Calculated values of lattice parameter c and effective electron mass for crystals of space group I-4

We calculated the lattice parameter c and effective electron mass of 12 crystals of space group I-4 with AM05, using VASP 6.6.1, and collect the results in the table below.

| crystal | c (Å) | electron mass (mₑ) |
|---|---|---|
| GaInHgTe4 | 12.56 | 0.1 |
| YV2GaO8 | 11.11 | 3.0 |
| LuYV2O8 | 11.08 | 2.5 |
| YV2AlO8 | 10.97 | 3.3 |
| MgAlGaSe4 | 10.76 | 0.2 |
| AlGaAu2S4 | 10.65 | 0.1 |
| ZnGa2S4 | 10.37 | 0.2 |
| K2BaGeO4 | 9.42 | 0.5 |
| Na2AlGaS4 | 9.20 | 0.3 |
| InPS4 | 9.02 | 0.4 |
| Ga2CdO4 | 8.37 | 0.3 |
| ScPS4 | 7.86 | 1.5 |

The mean effective electron mass is 2.9 mₑ among the 3 crystals that contain yttrium and 0.4 mₑ among the remaining ones. No systematic correlation between the effective electron mass and the lattice parameter c is apparent in these data.